### Surface energy and mean nearest-neighbour distance across a set of films that contain nickel

For 19 films that contain nickel, we calculated the surface energy and mean nearest-neighbour distance with SevenNet-l3i5, running SevenNet. Here is what came out.

| crystal | crystal structure | film | surface energy (J/m²) | mean nearest-neighbour distance (Å) |
|---|---|---|---|---|
| HfNi(001) | Cmcm | 6.0 Å | 1.49 | 2.5909 |
| MgNi(110) | CsCl type | 6.4 Å | 1.06 | 2.5796 |
| Ni3Pt(111) | Cu3Au type | 6.2 Å | 1.98 | 2.5458 |
| Al6CoNi3Ru2(010) | Cmmm | 18.7 Å | 1.67 | 2.4919 |
| TaNi3(001) | Pmmn | 4.5 Å | 1.43 | 2.4683 |
| NiPdGe2(100) | Pmn2_1 | 3.5 Å | 0.71 | 2.4661 |
| Al3CoNiPt(010) | Amm2 | 8.2 Å | 1.22 | 2.4590 |
| Ni4Mo(100) | I4/m | 8.5 Å | 2.55 | 2.4562 |
| Co5Ni(001) | P2/m | 12.0 Å | 2.02 | 2.4560 |
| FeNi2(110) | I4/mmm | 5.3 Å | 2.07 | 2.4423 |
| Ni2HgSi(110) | P4/mmm | 12.1 Å | 0.53 | 2.4386 |
| Fe3Co2Ni(11-20) | P-3m1 | 8.0 Å | 2.30 | 2.3811 |
| Ni2Pd3PtSi3(010) | Amm2 | 15.8 Å | 1.55 | 2.3679 |
| NiRuSi2(110) | P4/mmm | 4.1 Å | 1.13 | 2.3660 |
| NiGe(010) | Pnma | 3.4 Å | 0.76 | 2.3524 |
| NiPdSi2(010) | P2_1/m | 5.1 Å | 1.40 | 2.2923 |
| Co2NiSi6(11-20) | P-3m1 | 3.8 Å | 1.58 | 2.2540 |
| CoNiSiGe(010) | Pmc2_1 | 5.8 Å | 1.61 | 2.2429 |
| CoNiB(010) | Ima2 | 4.9 Å | 3.08 | 1.9632 |

- The mean nearest-neighbour distance is largest for HfNi(001) and smallest for CoNiB(010), with values of 2.5909 Å and 1.9632 Å.
- The mean nearest-neighbour distance and the surface energy don't seem to be connected in any clear way here.
- With a mean nearest-neighbour distance of 2.4423 Å for FeNi2(110) and 2.4386 Å for Ni2HgSi(110), the two are close, yet the surface energy is 2.07 J/m² for FeNi2(110) and 0.53 J/m² for Ni2HgSi(110).